The table lists density and volume per atom for 11 crystals of space group I4_1/amd. All values were obtained from PBE calculations in the unnamed code.

| crystal | density (g/cm³) | volume per atom (Å³) |
|---|---|---|
| SnH2 | 4.70 | 14.22 |
| AlRu2 | 8.37 | 15.15 |
| Ti | 4.55 | 17.46 |
| Br | 4.22 | 31.45 |
| InP2 | 3.54 | 27.64 |
| W | 17.34 | 17.61 |
| Al2Co | 4.04 | 15.47 |
| Te | 6.82 | 31.07 |
| Be2Hg | 6.45 | 18.77 |
| I | 4.84 | 43.57 |
| KC4 | 1.68 | 17.24 |

Across these crystals, density does not follow volume per atom in any evident way. In terms of atomic quantities, density is the mean atomic mass divided by the volume per atom. Given in u and Å³, this ratio times 1.6605 is the density in g/cm³. Nearly the same volume per atom (17.46 Å³, 17.61 Å³) does not imply similar density, as Ti (4.55 g/cm³) and W (17.34 g/cm³) show. With 17.34 g/cm³, the density of W is the highest in the set. At the other end, KC4 has 1.68 g/cm³.